# Data set of crystals of space group P3m1 that contain sulfur: minimum direct gap and effective hole mass

The table below gives minimum direct gap and effective hole mass for 11 crystals of space group P3m1 that contain sulfur, calculated with PBE using Quantum ESPRESSO. All crystal structures were first relaxed with PBEsol, and the calculations were then done on those structures. No calculation went into the mean atomic mass. It is derived from the formula of each crystal.

| crystal | minimum direct gap (eV) | mean atomic mass (u) | hole mass (mₑ) |
|---|---|---|---|
| Cd4Pb2SeS5 | 1.20 | 92 | 1.2 |
| Cd2SeS | 0.75 | 84 | 0.3 |
| ZnHgS2 | 0.49 | 83 | 0.2 |
| ZnCdHgS3 | 0.55 | 79 | 0.2 |
| Zn2Cd4SeS5 | 0.75 | 68 | 0.4 |
| Mg2Cd4SeS5 | 1.04 | 61 | 0.4 |
| MgZnCd2S4 | 1.58 | 55 | 0.5 |
| RbLiS2 | 1.45 | 39 | 1.5 |
| KLiS2 | 1.44 | 28 | 1.2 |
| Al2CS | 2.24 | 25 | 0.5 |
| NaLiS2 | 1.21 | 24 | 1.3 |

- Not every group series is regular. In NaLiS2 1.3 mₑ, KLiS2 1.2 mₑ, RbLiS2 1.5 mₑ, with one element moving down its group, the effective hole mass does not rise or fall steadily.
- Across the table, a larger effective hole mass tends to go with a larger minimum direct gap.
- Compare NaLiS2 with Al2CS. Although NaLiS2 has the larger effective hole mass (1.3 mₑ, against 0.5 mₑ), its minimum direct gap of 1.21 eV is smaller than the 2.24 eV of Al2CS.
- Averaging the effective hole mass over the 3 crystals that contain lithium gives 1.3 mₑ. The same average over the other crystals gives 0.5 mₑ.